Calculated lattice parameter a and density for crystals of space group R-3m that contain tellurium

The table lists the lattice parameter a and density of 11 crystals of space group R-3m that contain tellurium, calculated with LDA in Quantum ESPRESSO 7.5. No calculation is involved in the mean atomic mass, which follows from the composition given by the formula.

```
crystal   a (Å)  mean atomic mass (u)  density (g/cm³)
Pb2TeSe   4.388                   155              8.6
Pb4Te3Se  4.447                   161              8.6
Pb2TeS    4.319                   144              8.4
TlSbTe2   4.385                   145              7.7
AgSbTe2   4.242                   121              7.7
YTlTe2    4.311                   137              7.2
In2Te3    4.237                   122              7.1
Sb2Te3    4.254                   125              6.8
LiSbTe2   4.236                    96              6.0
Sc2Te3    4.013                    95              5.7
NaSbTe2   4.317                   100              5.6
```

There is a general tendency for the mean atomic mass to be higher where the lattice parameter a is larger. NaSbTe2 and In2Te3 run against this tendency. Although the lattice parameter a of NaSbTe2 is larger, 4.317 Å as against 4.237 Å, its mean atomic mass (100 u) is lower than that of In2Te3 (122 u). With lattice parameters a of 4.311 Å and 4.317 Å, YTlTe2 and NaSbTe2 are almost equal in lattice parameter a. Their mean atomic masses, 137 u and 100 u, are not.